# Films with (110) faces: computed band gap, ionisation energy and electron affinity

Below you will find band gap, ionisation energy and electron affinity of 11 films with (110) faces. The numbers come from PBEsol calculations run in VASP 6.6.1.

```
crystal	crystal structure	film	band gap (eV)	ionisation energy (eV)	electron affinity (eV)
Si(110)	Ia-3	7.0 Å, H-capped	1.0	4.649	3.7
PbSe(110)	rock salt	8.7 Å	1.0	4.757	3.7
InSb(110)	zinc blende	4.6 Å	1.0	4.810	3.8
HgTe(110)	zinc blende	9.3 Å	0.6	4.888	4.3
SiGe2Sn(110)	I-42d	4.1 Å, H-capped	1.8	4.928	3.1
Al3Sb2P(110)	–	13 Å, P at the surface	0.5	4.941	4.4
MgSiN2(110)	I-42d	4.9 Å	2.0	5.060	3.0
Li2S(110)	antifluorite	4.0 Å	3.4	5.234	1.8
CdTe(110)	–	9 Å, Te at the surface	1.4	5.282	3.9
CdGeP2(110)	I-42d	10.1 Å	0.9	5.381	4.5
TiO2(110)	–	10 Å, O at the surface	1.4	7.430	6.0
```

- Sorting by band gap mostly sorts by electron affinity in reverse: crystals with a larger band gap generally show a smaller electron affinity.
- The trend breaks for TiO2(110) and HgTe(110). With 1.4 eV against 0.6 eV, the band gap of TiO2(110) is larger, while its electron affinity of 6.0 eV is larger than the 4.3 eV of HgTe(110).
- A further case is CdTe(110). With 1.4 eV, it has the larger band gap compared with 1.0 eV for Si(110), yet its electron affinity of 3.9 eV is larger than the 3.7 eV found for Si(110).